### Calculated elastic constant C13 and mean nearest-neighbour distance for crystals of space group I4/mmm

This brief collects calculated values of elastic constant C13 and mean nearest-neighbour distance for 15 crystals of space group I4/mmm. All calculations were done with PET-OMat-S in UPET 0.3.1.

| crystal | C13 (GPa) | mean nearest-neighbour distance (Å) |
|---|---|---|
| Ta2VC3 | 152.45 | 2.148 |
| AlMo2 | 145.70 | 2.685 |
| Zr2Nb3N5 | 139.11 | 2.226 |
| Nb4CrN5 | 138.44 | 2.150 |
| TiMo2 | 135.66 | 2.705 |
| CoCu2 | 132.86 | 2.488 |
| Co2NiAg | 126.99 | 2.563 |
| Al3Fe4 | 104.61 | 2.486 |
| TiTaAl2 | 103.87 | 2.836 |
| Au3Sn | 87.20 | 3.018 |
| ZrGa2Fe2 | 85.87 | 2.527 |
| ZrAl8 | 51.92 | 2.832 |
| ZrIn8 | 33.12 | 3.206 |
| In | 31.40 | 3.344 |
| AlPb2 | 26.66 | 3.116 |

- Crystals with a higher elastic constant C13 tend to have a smaller mean nearest-neighbour distance.
- The trend does not hold for AlMo2 and Al3Fe4. Although AlMo2 has a higher elastic constant C13 (145.70 GPa versus 104.61 GPa), its mean nearest-neighbour distance is larger, at 2.685 Å compared with 2.486 Å.
- At 152.45 GPa, the elastic constant C13 of Ta2VC3 is the highest in the set. At the other end is AlPb2, with 26.66 GPa.